Computed values for crystals of space group P3m1: volume per atom and density

Calculations with LDA in CP2K give the volume per atom and density of the 15 crystals of space group P3m1 listed in the table below.

| crystal | volume per atom (Å³) | density (g/cm³) |
|---|---|---|
| Si3SnO8 | 19.0 | 2.42 |
| Al3P2N | 16.4 | 2.64 |
| Al3As2P | 21.5 | 3.37 |
| CaGaGeH | 16.4 | 4.66 |
| Ga3P2N | 16.8 | 4.70 |
| AlInSbAs | 27.9 | 5.04 |
| GaBAsN | 13.7 | 5.13 |
| Cd3SeS2 | 25.4 | 5.23 |
| Si3Ge9Sn4 | 24.0 | 5.25 |
| In3P2N | 21.5 | 5.41 |
| Si4Ge3Sn4C5 | 16.4 | 5.49 |
| Ga3Sb3As2N4 | 18.2 | 5.92 |
| Zn5HgTeSe5 | 23.7 | 6.12 |
| GaInTeSe2 | 24.2 | 6.45 |
| AlCoAg2 | 14.2 | 8.80 |

The largest volume per atom in the table belongs to AlInSbAs (27.9 Å³), the smallest to GaBAsN (13.7 Å³). For the crystals at hand, the volume per atom does not follow the density in any recognisable way. It is useful to keep in mind that the density equals the mean atomic mass divided by the volume per atom. Taking the mass in u and the volume in Å³, one multiplies by 1.6605 to express the density in g/cm³. Along the series Al3P2N 16.4 Å³, Ga3P2N 16.8 Å³, In3P2N 21.5 Å³, in which a single element moves down its group, the volume per atom goes up with every step. The density of AlInSbAs (5.04 g/cm³) is close to that of GaBAsN (5.13 g/cm³). Their volume per atom, however, differs clearly, 27.9 Å³ against 13.7 Å³. Averaged over the 3 crystals that contain indium, the volume per atom comes to 24.5 Å³, compared with 18.8 Å³ for the rest.